We begin with a table of 16 crystals of space group I4/mmm and their net spin moments per atom. The values come from calculations with r2SCAN, carried out in VASP 6.6.1. Before these calculations, the structures had been relaxed with another method, PBE. The mean atomic mass follows from the formula alone, so it is not among the calculated results.

```
crystal	mean atomic mass (u)	net moment per atom (μB)
GdFe2Ge2	82.8	2.40
Fe5Cu3	58.7	1.74
Fe2Ni3	57.6	1.54
EuAl2Ga2	69.1	1.41
EuAl4	52.0	1.40
EuGa4	86.2	1.38
Fe2Au3	140.5	1.26
SmGa2Pd2	100.5	1.19
K2MgCrF6	26.8	0.40
Sr3Ru2O7	48.1	0.34
CaCo2As2	61.6	0.34
K2ReI4Cl2	93.7	0.33
SrCo2As2	71.1	0.27
BaCo2As2	81.0	0.25
Fe	55.8	0.00
Mn	54.9	0.00
```

- The series CaCo2As2 0.34 μB, SrCo2As2 0.27 μB, BaCo2As2 0.25 μB differs in a single element, taken further down the same group each time. Along it the net spin moment per atom drops at every step.
- No clear connection between the net spin moment per atom and the mean atomic mass can be seen among the crystals listed.
- On average, the net spin moment per atom is 0.29 μB for the 3 crystals that contain arsenic and 1.03 μB for the rest.